### Change in volume per atom and distance to the site's neighbours for point defects in crystals that contain silicon

For 12 point defects in crystals that contain silicon, VASP 6.6.1 calculations at the PBE level give the change in volume per atom and distance to the site's neighbours shown below.

| crystal | crystal structure | defect | change in volume (%) | mean distance to neighbours (Å) |
|---|---|---|---|---|
| Mo5Si3 | P6_3/mcm | Cr-doped, cell of 32 atoms | -0.31 | 2.925 |
| SiSn2Pb | Pmm2 | 25% In | -0.45 | 2.907 |
| TiSi2 | Fddd | 12.5% Hf | 1.93 | 2.750 |
| ZrPtSi | half-Heusler | Lu-doped, cell of 24 atoms | 1.04 | 2.728 |
| TiSi | Pnma | 6.25% Zn, +2.4% biaxial strain in the (100) plane | 0.30 | 2.646 |
| Si6SnC | P-42m | 4.17% In | 1.60 | 2.595 |
| Si3Ge | P3m1 | As-doped, cell of 36 atoms | 0.42 | 2.484 |
| Si2GeSn3N8 | C2 | In-doped, cell of 28 atoms | 4.96 | 2.116 |
| SiC | P6_3mc | 5.56% Sb | 2.54 | 2.100 |
| Hf3Si3N8 | R-3m | C-doped, cell of 28 atoms | 1.03 | 2.094 |
| WSiC2 | P3m1 | Al-doped, cell of 32 atoms | 1.00 | 2.012 |
| TaSiC2 | P6_3mc | 4.17% N | -0.46 | 1.981 |

The change in volume per atom is largest for In-doped Si2GeSn3N8, at 4.96 %, and smallest for TaSiC2 with 4.17% N, at -0.46 %. In this table, change in volume per atom and distance to the site's neighbours show no clear relation. Change in volume per atom barely separates Lu-doped ZrPtSi from C-doped Hf3Si3N8 (1.04 %, 1.03 %). Distance to the site's neighbours does: 2.728 Å against 2.094 Å.